### Crystals that contain tin: density of states near the Fermi level and Fermi velocity

For 9 crystals that contain tin, the density of states near the Fermi level and Fermi velocity given here were calculated with r2SCAN, using GPAW. Structural relaxation had been done earlier, with PBEsol. The mean atomic mass is included for comparison. It follows from the formula and was not calculated.

```
crystal  structure  DOS within 0.2 eV of the Fermi level (states/eV per atom)  mean atomic mass (u)  mean Fermi velocity (×10⁵ m/s)
MnNi2Sn    Heusler                                                      0.506                  72.8                             5.8
SnP           I4mm                                                      0.234                  74.8                            14.3
SnP          P-3m1                                                      0.177                  74.8                             4.9
LiRh2Sn    Heusler                                                      0.287                  82.9                             7.7
CuAgSn2      P-3m1                                                      0.323                 102.2                            11.0
CuSn3         C2/m                                                      0.426                 104.9                            12.0
NiSnTe2       R-3m                                                      0.619                 108.2                             7.5
AgSn        P4/mmm                                                      0.337                 113.3                            12.7
HgSnSe2       R-3m                                                      0.355                 119.3                             6.8
```

The Fermi velocity is highest for SnP (I4mm) and lowest for SnP (P-3m1), with values of 14.3 ×10⁵ m/s and 4.9 ×10⁵ m/s. The mean atomic mass does not follow the Fermi velocity in any clear way here.